Table of net spin moments per atom for crystals of space group R-3m

We look at 6 crystals of space group R-3m in this table. The net spin moments per atom were calculated with PBE, using VASP. The geometry of each crystal was relaxed earlier, using LDA. No calculation is behind the mean atomic mass. You can read it off the formula.

| crystal | net moment per atom (μB) | mean atomic mass (u) |
|---|---|---|
| CoIr | 0.000 | 125.58 |
| FeIr | 0.000 | 124.03 |
| CoNiPt2Si2 | 0.303 | 93.99 |
| FeNiPt2Si2 | 0.520 | 93.48 |
| NiPd | 0.531 | 82.56 |
| TaCrC2 | 0.397 | 64.24 |

The mean atomic mass and the net spin moment per atom mostly move in opposite directions here. Where the mean atomic mass is higher, the net spin moment per atom is usually smaller. Compare FeNiPt2Si2 with TaCrC2. The mean atomic mass is 93.48 u for FeNiPt2Si2 and 64.24 u for TaCrC2. By the tendency, you would expect the opposite of what we find: the net spin moment per atom of FeNiPt2Si2 is larger, 0.520 μB against 0.397 μB. The mean atomic mass of CoNiPt2Si2 is 93.99 u, that of FeNiPt2Si2 is 93.48 u. These are close. Yet the net spin moment per atom is 0.303 μB for CoNiPt2Si2 and 0.520 μB for FeNiPt2Si2. Among the crystals that contain nickel, 3 in all, the mean net spin moment per atom is 0.451 μB. Among the others it is 0.132 μB.